Crystals of three elements: density and volume per atom

We calculated the density and volume per atom of 10 crystals of three elements. The method was PET-MAD-S 1.6, and the program was UPET. The mean atomic mass is derived from the formula of each crystal. It is not an output of the calculations.

```
crystal   structure  density (g/cm³)  volume per atom (Å³)  mean atomic mass (u)
Ga5InN6      P4/mmm              7.6                  10.0                    46
TaPO5        P4/nmm              5.8                  11.9                    42
Ca2WN2         C2/m              6.0                  16.3                    58
Li2AgSb       F-43m              5.6                  18.1                    61
Ca3MgS4       Pm-3m              2.6                  22.0                    34
Zn2TeS       P6_3mc              5.0                  23.9                    73
AlIn3P4        P3m1              4.2                  24.4                    62
ZnIn2Se4       Aem2              5.3                  27.4                    87
In3As2P       I-4m2              5.3                  27.5                    88
Ca2HgSn      I4/mmm              5.9                  28.1                   100
```

The volume per atom of Ca2HgSn is the largest in this set, at 28.1 Å³. At the other end, Ga5InN6 has a volume per atom of 10.0 Å³. The volume per atom generally increases with the mean atomic mass. This holds for most, though not necessarily all, of the crystals. Ga5InN6 and Ca3MgS4 run against this trend. Ga5InN6 has the higher mean atomic mass (46 u against 34 u). Yet its volume per atom is smaller, at 10.0 Å³ against 22.0 Å³.